The table lists the density of states near the Fermi level and net spin moment per atom of 13 crystals that contain oxygen, calculated with WC in FLEUR. Lattice parameters and atomic positions were fixed at the values from a PBEsol relaxation.

```
crystal,DOS within 0.2 eV of the Fermi level (states/eV per atom),net moment per atom (μB)
Pr2SO2 (P-3m1),3.292,0.8
SrCaMn2O5 (Pmmm),0.131,0.8
SrFeO2 (P4/mmm),0.482,0.7
MnCoAg2O4 (I-4m2),0.681,0.7
HfFe2PbO6 (R32),0.449,0.6
Pr2CuO4 (I4/mmm),2.755,0.5
VInO3 (R3c),0.604,0.4
VO2 (P4_2/mnm),0.509,0.3
LiNiO2 (R-3m),0.594,0.2
Sr2ZrRuO6 (I4/m),0.258,0.2
TiNbO4 (P4/mmm),0.624,0.2
TaRuO4 (Cmmm),0.640,0.1
SrVO3 (cubic perovskite),0.311,0.0
```

Within these crystals, the density of states near the Fermi level gives little guide to the net spin moment per atom. The density of states near the Fermi level is highest for Pr2SO2, at 3.292 states/eV per atom, and lowest for SrCaMn2O5, at 0.131 states/eV per atom.